SIESTA 5.4.2 was used with revPBE to calculate the minimum direct gap, electron affinity and ionisation energy of the 6 films with (100) faces tabulated below. Before these calculations, all geometries had been optimised using PBE.

```
crystal          crystal structure    film  minimum direct gap (eV)  electron affinity (eV)  ionisation energy (eV)
YSc4N5(100)                   C2/m   9.4 Å                    0.690                    2.61                    3.26
Ga5Sb4As(100)                I-4m2   6.5 Å                    0.301                    4.25                    4.42
HfO2(100)                 P4_2/nmc   5.4 Å                    2.734                    1.76                    4.50
SrZrTiPbO6(100)                I-4   5.7 Å                    3.322                    1.31                    4.59
Zn2CdSeS2(100)                Imm2   6.0 Å                    2.248                    3.35                    5.60
AlGaO3(100)                   C2/m  15.7 Å                    2.675                    4.16                    6.80
```

Across the set, minimum direct gap ranges from 0.301 eV for Ga5Sb4As(100) to 3.322 eV for SrZrTiPbO6(100). There is a broad tendency for a larger electron affinity to go with a smaller minimum direct gap. One counter-example is AlGaO3(100), whose electron affinity of 4.16 eV is larger than the 2.61 eV of YSc4N5(100). Even so, its minimum direct gap is larger, at 2.675 eV compared with 0.690 eV.